### Table of density, longitudinal speed of sound and Poisson's ratio for crystals of space group I-4 that contain sulfur

None of the values in this table are measured. The density, longitudinal speed of sound and Poisson's ratio of these 14 crystals of space group I-4 that contain sulfur come from MACE-MPA-0 calculations carried out in MACE 0.3.16.

| crystal | density (g/cm³) | longitudinal speed of sound (km/s) | Poisson's ratio |
|---|---|---|---|
| HfWS4 | 5.22 | 2.403 | 0.3253 |
| ZnCuAgSnS4 | 4.57 | 4.332 | 0.3494 |
| ZrHfSiGeS8 | 4.56 | 5.437 | 0.3415 |
| AlAg2BS4 | 4.16 | 4.962 | 0.3587 |
| AlGaAg2S4 | 4.16 | 4.465 | 0.3549 |
| Ga4SiGeS2 | 4.14 | 4.760 | 0.3158 |
| LiCdAgSiS4 | 3.62 | 4.331 | 0.3278 |
| MgZn4S5 | 3.57 | 5.400 | 0.3219 |
| Sc2CuAgS4 | 3.52 | 4.538 | 0.4180 |
| Li2ZnSnS4 | 3.10 | 4.549 | 0.2754 |
| Li2GaInS4 | 3.08 | 4.774 | 0.2752 |
| SiGeS4 | 2.61 | 4.093 | 0.2240 |
| BPS4 | 2.41 | 5.154 | 0.2429 |
| AlPS4 | 2.20 | 4.549 | 0.2307 |

The density runs from 2.20 g/cm³ for AlPS4 up to 5.22 g/cm³ for HfWS4. You will see that Poisson's ratio and density tend to rise together: where the Poisson's ratio is higher, the density is mostly higher as well. A counterexample is Sc2CuAgS4, which has a higher Poisson's ratio than HfWS4 (0.4180 against 0.3253) and still a density that is lower (3.52 g/cm³ against 5.22 g/cm³). HfWS4 and LiCdAgSiS4 have nearly the same Poisson's ratio, 0.3253 and 0.3278, but clearly different densities: 5.22 g/cm³ and 3.62 g/cm³.